The volume per atom and formation energy of crystals that contain gold from calculation

We start with 11 crystals that contain gold. Their volume per atom and formation energy were calculated with MACE-MPA-0 in MACE, and the table shows the results.

| crystal | structure | volume per atom (Å³) | formation energy (eV/atom) |
|---|---|---|---|
| In3NiAg2Au9 | P3m1 | 20.601 | -0.02 |
| AuSn2SbO6 | Pmm2 | 13.980 | -1.16 |
| AuSbTe2 | R-3m | 28.068 | -0.09 |
| CoAuSe2 | R3m | 21.857 | -0.01 |
| Li2Mg3Au | P-3m1 | 18.182 | -0.32 |
| InCo4AuSe8 | F-43m | 20.086 | -0.31 |
| NdAuSO | P4/nmm | 17.650 | -1.88 |
| Cr4InAuS8 | F-43m | 19.355 | -0.62 |
| CsKNa2Au4 | Pmmm | 29.145 | -0.26 |
| InAuSn | Amm2 | 25.540 | -0.20 |
| InAu7O4 | C2/m | 18.915 | -0.12 |

CsKNa2Au4 stands out with the largest volume per atom in the table (29.145 Å³), while the smallest volume per atom belongs to AuSn2SbO6 (13.980 Å³). A larger volume per atom and a higher formation energy tend to go together in these crystals, even if not every crystal fits the pattern.

Look at CsKNa2Au4 and In3NiAg2Au9 to see that the rule is not strict: CsKNa2Au4 has a larger volume per atom (29.145 Å³ against 20.601 Å³), but a lower formation energy (-0.26 eV/atom against -0.02 eV/atom). Another exception is found with AuSbTe2 and CoAuSe2. AuSbTe2 has the larger volume per atom of the two (28.068 Å³ against 21.857 Å³), yet its formation energy is lower than that of CoAuSe2 (-0.09 eV/atom against -0.01 eV/atom). Taking the mean volume per atom of the 3 crystals that contain oxygen gives 16.848 Å³, and the same mean for all the others gives 22.854 Å³.